Calculated gap between filled and empty levels, maximum shift of a host atom and defect formation energy of point defects in crystals that contain tin

For 8 point defects in crystals that contain tin, the table reports the gap between filled and empty levels, maximum shift of a host atom and defect formation energy. All entries come from PBE+D3(BJ) calculations that we run in VASP.

| crystal | crystal structure | defect | gap between filled and empty levels (eV) | max. shift of a host atom (Å) | defect formation energy (eV) |
|---|---|---|---|---|---|
| Sn4SeS7 | Cm | Sn vacancy (site 1 of 4), cell of 23 atoms | 0.7 | 1.235 | 3.4 |
| MgZn2Sn3O6 | Pm | Sn vacancy (site 3 of 3), cell of 23 atoms | 0.6 | 0.894 | 1.9 |
| ZrSnSeS3 | P3m1 | Sn-on-Se antisite, cell of 24 atoms | 0.0 | 0.463 | 1.1 |
| Sn2SeS3 | P3m1 | Sn interstitial, cell of 25 atoms | 0.0 | 0.337 | 0.4 |
| SnPb2I4Br2 | P3m1 | I vacancy (site 2 of 4), cell of 35 atoms | 0.2 | 0.296 | 2.7 |
| HfSnSe2S2 | P2/m | S-on-Sn antisite, cell of 24 atoms | 0.3 | 0.206 | 2.3 |
| TiSnSe3S | P3m1 | H interstitial, cell of 25 atoms | 0.0 | 0.160 | 0.1 |
| GeSnSe3S | P3m1 | Se-on-Sn antisite, cell of 24 atoms | 0.0 | 0.044 | 1.3 |

A larger gap between filled and empty levels mostly goes with a higher defect formation energy in this set. Compared with the I vacancy in SnPb2I4Br2, the Sn vacancy in MgZn2Sn3O6 has a larger gap between filled and empty levels (0.6 eV against 0.2 eV), yet a lower defect formation energy (1.9 eV against 2.7 eV), contrary to the trend. The defects carry no charge, and we compute their energies with the pure elements as the reservoir for exchanged atoms.